Lattice parameter a and minimum direct gap for crystals of space group P31m that contain tellurium

The lattice parameter a and minimum direct gap given here for 6 crystals of space group P31m that contain tellurium come from r2SCAN calculations in the unnamed code. The formula, not the calculation, gives the mean atomic mass.

```
crystal        mean atomic mass (u)   a (Å)  minimum direct gap (eV)
Mg5CdTe6                       83.3  7.9401                     2.73
Cd6Te3SeS2                    100.0  7.6626                     0.55
Zn5CdTe6                      100.4  7.5589                     1.65
Zn3Cd3TeSe3S2                  80.2  7.1781                     1.44
Zn6Te3SeS2                     76.5  7.0992                     0.84
Be5CdTe6                       76.9  7.0861                     2.75
```

- Mean atomic mass and lattice parameter a tend to rise together: a higher mean atomic mass mostly means a larger lattice parameter a.
- Zn5CdTe6 is an exception: its mean atomic mass is higher than that of Mg5CdTe6 (100.4 u against 83.3 u), yet its lattice parameter a is smaller (7.5589 Å against 7.9401 Å).
- The largest lattice parameter a belongs to Mg5CdTe6 (7.9401 Å), the smallest lattice parameter a to Be5CdTe6 (7.0861 Å).